## Calculated mean nearest-neighbour distance and elastic constant C11 of crystals of space group P4/mmm

Each row gives the calculated mean nearest-neighbour distance and elastic constant C11 for one of 13 crystals of space group P4/mmm. The calculations used MACE-MPA-0, run in MACE.

\begin{tabular}{lrr}
\hline
crystal & mean nearest-neighbour distance (Å) & C11 (GPa) \\
\hline
KTlI2 & 3.739 & 30.1 \\
InTlBi2 & 3.315 & 24.5 \\
InAu6Sn & 2.996 & 111.8 \\
Ti5Al6Rh & 2.777 & 230.7 \\
Ga6AgPd & 2.618 & 58.4 \\
Fe2PtRu & 2.606 & 165.7 \\
TiTaCo6 & 2.550 & 298.3 \\
GaPd5P & 2.531 & 209.7 \\
MnZn2Al2Ni3 & 2.503 & 177.0 \\
AlCoCu2 & 2.501 & 128.4 \\
NbCrSiC & 2.260 & 321.0 \\
Ba2YNbO6 & 2.250 & 242.5 \\
CaHf2PbO6 & 2.234 & 332.9 \\
\hline
\end{tabular}

Where the mean nearest-neighbour distance is larger, the elastic constant C11 is mostly lower. Ti5Al6Rh and AlCoCu2 depart from this. Ti5Al6Rh has the larger mean nearest-neighbour distance (2.777 Å against 2.501 Å), yet its elastic constant C11 is higher (230.7 GPa against 128.4 GPa). The highest elastic constant C11 in the table belongs to CaHf2PbO6 (332.9 GPa), the lowest to InTlBi2 (24.5 GPa).